**Mean nearest-neighbour distance, shear modulus and formation energy for crystals that contain sulfur**

Calculated values of mean nearest-neighbour distance, shear modulus and formation energy for 12 crystals that contain sulfur follow. Method: PET-OMAD-S+D3(BJ). Program: UPET. Whether each crystal can actually be made is not settled by these calculations. Some are known only on paper.

| crystal | mean nearest-neighbour distance (Å) | shear modulus (GPa) | formation energy (eV/atom) |
|---|---|---|---|
| Cd3Te2S (P3m1) | 2.64 | 14.1 | -0.362 |
| Cd4TeSe2S (Pmm2) | 2.59 | 13.7 | -0.459 |
| Cd6TeSe3S2 (P3m1) | 2.57 | 13.9 | -0.488 |
| Cd6SeS5 (P-4m2) | 2.51 | 14.7 | -0.632 |
| Mg6TeSe3S2 (P3m1) | 2.50 | 12.4 | -1.190 |
| Zn2Cd4Se3S3 (P3m1) | 2.45 | 18.4 | -0.591 |
| Mg3Cd5S8 (Pm) | 2.45 | 15.4 | -0.977 |
| Mo4TeSe4S3 (Pm) | 2.45 | 44.7 | -0.782 |
| ZnCd2HgS4 (P3m1) | 2.43 | 17.4 | -0.584 |
| Al2Ga5InS8 (P3m1) | 2.34 | 23.2 | -0.753 |
| Ga2Cu2SeS3 (C2) | 2.26 | 31.9 | -0.599 |
| Be2TeS (P-4m2) | 2.19 | 53.3 | -0.643 |

Mg6TeSe3S2 sits at the bottom in shear modulus with 12.4 GPa. Be2TeS sits at the top with 53.3 GPa. In most cases, the shear modulus is lower where the mean nearest-neighbour distance is larger. Cd3Te2S has a larger mean nearest-neighbour distance than Mg6TeSe3S2 (2.64 Å against 2.50 Å). Its shear modulus is nevertheless higher: 14.1 GPa against 12.4 GPa. Averaged over the 7 crystals that contain cadmium, the shear modulus is 15.4 GPa. Averaged over the others, it is 33.1 GPa.